Here are 12 films with (001) faces. We calculated their surface energy and mean nearest-neighbour distance with rigid-ion Morse, using LAMMPS.

\begin{tabular}{lrrrr}
\hline
crystal & crystal structure & film & surface energy (J/m²) & mean nearest-neighbour distance (Å) \\
\hline
ZrO2(001) & Pnma & 9.7 Å & 0.934 & 2.0421 \\
CoO(001) & rock salt & 4.2 Å & 0.988 & 2.1219 \\
SrZnO2(001) & Pnma & 16.9 Å & 1.151 & 2.0934 \\
TiO2(001) & I4\_1/amd & 9.6 Å & 1.311 & 1.9197 \\
MgTi2O5(001) & Cmcm & 5.0 Å & 1.442 & 1.8167 \\
ZrGeO4(001) & I4\_1/a & 7.9 Å & 1.453 & 1.8057 \\
SrSnO3(001) & Pnma & 5.8 Å & 1.558 & 2.0746 \\
MgSiO3(001) & C2/m & 11.0 Å & 1.597 & 1.6749 \\
SnO2(001) & Pa-3 & 5.2 Å & 2.149 & 1.9666 \\
ZrTiO4(001) & C2/m & 14.4 Å & 2.493 & 1.9233 \\
SiO2(001) & rutile & 6.7 Å & 2.597 & 1.6305 \\
GeO2(001) & rutile & 7.2 Å & 2.654 & 1.7820 \\
\hline
\end{tabular}

- Now compare the mean nearest-neighbour distance with the surface energy. A larger mean nearest-neighbour distance mostly comes with a lower surface energy.
- But look at SrSnO3(001) and TiO2(001). SrSnO3(001) has the larger mean nearest-neighbour distance, 2.0746 Å against 1.9197 Å. Yet its surface energy is higher: 1.558 J/m² against 1.311 J/m².
- The surface energy runs from 0.934 J/m² for ZrO2(001) up to 2.654 J/m² for GeO2(001).
- Compare TiO2(001) and ZrTiO4(001). The mean nearest-neighbour distance is almost the same, 1.9197 Å and 1.9233 Å. The surface energy isn't: 1.311 J/m² against 2.493 J/m².